The table below covers 8 silicon-doped crystals. The change in volume per atom, maximum gap near the Fermi level and distance to the site's neighbours in it were calculated with PBEsol, using the unnamed plane-wave code.

<table>
<tr><th>crystal</th><th>crystal structure</th><th>defect</th><th>change in volume (%)</th><th>max. gap near the Fermi level (eV)</th><th>mean distance to neighbours (Å)</th></tr>
<tr><td>MgSe</td><td>wurtzite</td><td>Si-doped, cell of 72 atoms</td><td>0.39</td><td>0.921</td><td>2.66</td></tr>
<tr><td>NaNO3</td><td>R-3c</td><td>Si-doped, cell of 30 atoms</td><td>3.22</td><td>3.069</td><td>1.57</td></tr>
<tr><td>ZnGeO3</td><td>R-3</td><td>Si-doped, cell of 40 atoms</td><td>-1.10</td><td>2.537</td><td>1.81</td></tr>
<tr><td>BaTiO3</td><td>P4mm</td><td>Si-doped, cell of 30 atoms</td><td>9.99</td><td>1.401</td><td>2.37</td></tr>
<tr><td>Y2O3</td><td>Ia-3</td><td>Si-doped, cell of 40 atoms</td><td>2.23</td><td>1.887</td><td>2.50</td></tr>
<tr><td>CdTe</td><td>wurtzite</td><td>Si-doped, cell of 36 atoms</td><td>-1.59</td><td>0.544</td><td>2.55</td></tr>
<tr><td>GaAl3As4</td><td>Amm2</td><td>Si-doped, cell of 64 atoms</td><td>-0.12</td><td>0.942</td><td>2.40</td></tr>
<tr><td>In2S3</td><td>R-3c</td><td>Si-doped, cell of 30 atoms</td><td>-1.48</td><td>0.214</td><td>2.40</td></tr>
</table>

- Among these crystals, Si-doped NaNO3 has the largest maximum gap near the Fermi level, 3.069 eV, while Si-doped In2S3 has the smallest, 0.214 eV.
- A crystal with a larger maximum gap near the Fermi level here usually has a smaller distance to the site's neighbours, though it isn't a strict rule.
- If you compare Si-doped MgSe with Si-doped In2S3, it goes against the trend. Si-doped MgSe has the larger maximum gap near the Fermi level (0.921 eV against 0.214 eV), and still its distance to the site's neighbours (2.66 Å) is larger than that of Si-doped In2S3 (2.40 Å).